# Calculated values: density, density of states near the Fermi level, mean nearest-neighbour distance and formation energy of crystals of space group P-3m1

Listed below are the density, density of states near the Fermi level, mean nearest-neighbour distance and formation energy of 10 crystals of space group P-3m1. All values were calculated with PBEsol in VASP.

<table>
<tr><th>crystal</th><th>density (g/cm³)</th><th>DOS within 0.2 eV of the Fermi level (states/eV per atom)</th><th>mean nearest-neighbour distance (Å)</th><th>formation energy (eV/atom)</th></tr>
<tr><td>ScTiAl2O6</td><td>3.99</td><td>0.18</td><td>1.9053</td><td>-3.17</td></tr>
<tr><td>Ti4In2CN</td><td>6.45</td><td>0.40</td><td>2.3110</td><td>-1.00</td></tr>
<tr><td>TiAl2Pd3</td><td>8.02</td><td>0.38</td><td>2.6477</td><td>-0.81</td></tr>
<tr><td>Sr2TiMoTe6</td><td>6.24</td><td>0.71</td><td>2.9049</td><td>-0.72</td></tr>
<tr><td>Nb4BTe2C</td><td>8.36</td><td>0.52</td><td>2.4051</td><td>-0.51</td></tr>
<tr><td>Co2PdSi6</td><td>5.36</td><td>0.25</td><td>2.2914</td><td>-0.49</td></tr>
<tr><td>Ta2CrC3</td><td>12.24</td><td>0.39</td><td>2.1465</td><td>-0.39</td></tr>
<tr><td>TaW2N3</td><td>16.08</td><td>0.48</td><td>2.1788</td><td>-0.36</td></tr>
<tr><td>Co2NiPdSn4</td><td>9.09</td><td>0.60</td><td>2.5676</td><td>-0.26</td></tr>
<tr><td>NbMo2</td><td>9.88</td><td>0.54</td><td>2.7355</td><td>-0.09</td></tr>
</table>

The crystals with a higher density mostly also have a higher formation energy. Against this tendency, TiAl2Pd3 has a higher density than Co2PdSi6 (8.02 g/cm³ and 5.36 g/cm³) and still a lower formation energy (-0.81 eV/atom and -0.49 eV/atom). Ta2CrC3 is a further exception: its density is higher than that of Co2NiPdSn4 (12.24 g/cm³ vs. 9.09 g/cm³), yet its formation energy is lower than that of Co2NiPdSn4 (-0.39 eV/atom vs. -0.26 eV/atom). The 4 crystals that contain titanium have a mean density of 6.17 g/cm³, the others one of 10.17 g/cm³. The density ranges from 3.99 g/cm³ for ScTiAl2O6 to 16.08 g/cm³ for TaW2N3.